Each of the 16 crystals that contain copper below appears with its Young's modulus, refractive index at 193 nm and elastic constant C13, computed with PBEsol in VASP.

```json
[
  {"crystal": "AlCuS2 (I-42d)", "Young's modulus (GPa)": 95.2, "refractive index at 193 nm": 3.20, "C13 (GPa)": 77.06},
  {"crystal": "CuBSe2 (I-42d)", "Young's modulus (GPa)": 134.1, "refractive index at 193 nm": 2.59, "C13 (GPa)": 77.88},
  {"crystal": "ZnCu2GeS4 (I-42m)", "Young's modulus (GPa)": 94.4, "refractive index at 193 nm": 2.45, "C13 (GPa)": 71.04},
  {"crystal": "CuAsN2 (I-42d)", "Young's modulus (GPa)": 180.5, "refractive index at 193 nm": 2.27, "C13 (GPa)": 136.28},
  {"crystal": "ZnCu2SiSe4 (I-42m)", "Young's modulus (GPa)": 79.2, "refractive index at 193 nm": 2.13, "C13 (GPa)": 61.40},
  {"crystal": "CuInS2 (I-42d)", "Young's modulus (GPa)": 71.4, "refractive index at 193 nm": 2.12, "C13 (GPa)": 65.75},
  {"crystal": "GaInCu2S4 (I-42m)", "Young's modulus (GPa)": 83.0, "refractive index at 193 nm": 2.09, "C13 (GPa)": 68.26},
  {"crystal": "GaCuSe2 (I-42d)", "Young's modulus (GPa)": 80.5, "refractive index at 193 nm": 2.06, "C13 (GPa)": 57.88},
  {"crystal": "ZnCu2GeSe4 (I-42m)", "Young's modulus (GPa)": 75.2, "refractive index at 193 nm": 2.04, "C13 (GPa)": 58.36},
  {"crystal": "CdCu2SiSe4 (I-42m)", "Young's modulus (GPa)": 67.6, "refractive index at 193 nm": 2.03, "C13 (GPa)": 58.53},
  {"crystal": "TlCuS2 (P-4m2)", "Young's modulus (GPa)": 59.6, "refractive index at 193 nm": 1.76, "C13 (GPa)": 58.16},
  {"crystal": "CuTeCN (P6_3mc)", "Young's modulus (GPa)": 38.5, "refractive index at 193 nm": 1.65, "C13 (GPa)": 24.80},
  {"crystal": "AlCuO2 (P6_3/mmc)", "Young's modulus (GPa)": 214.4, "refractive index at 193 nm": 1.54, "C13 (GPa)": 94.33},
  {"crystal": "CuGeP2 (I-42d)", "Young's modulus (GPa)": 53.3, "refractive index at 193 nm": 1.51, "C13 (GPa)": 79.54},
  {"crystal": "CdCu2SiTe4 (I-42m)", "Young's modulus (GPa)": 60.3, "refractive index at 193 nm": 1.44, "C13 (GPa)": 46.31},
  {"crystal": "Cu2HgGeTe4 (I-42m)", "Young's modulus (GPa)": 56.1, "refractive index at 193 nm": 1.42, "C13 (GPa)": 44.98}
]
```

Of all entries, AlCuS2 has the highest refractive index at 193 nm (3.20) and Cu2HgGeTe4 the lowest (1.42). In general, a higher refractive index at 193 nm goes with a higher Young's modulus in this table, though not in every case. For ZnCu2SiSe4 and AlCuO2, the tendency is reversed. Although ZnCu2SiSe4 has the higher refractive index at 193 nm (2.13 against 1.54), its Young's modulus of 79.2 GPa is lower than that of AlCuO2, 214.4 GPa. A mean refractive index at 193 nm of 1.50 holds for the 3 crystals that contain tellurium, against 2.14 for all others. For AlCuO2 and CuGeP2, the refractive index at 193 nm is nearly identical (1.54, 1.51), while the Young's modulus is 214.4 GPa and 53.3 GPa respectively.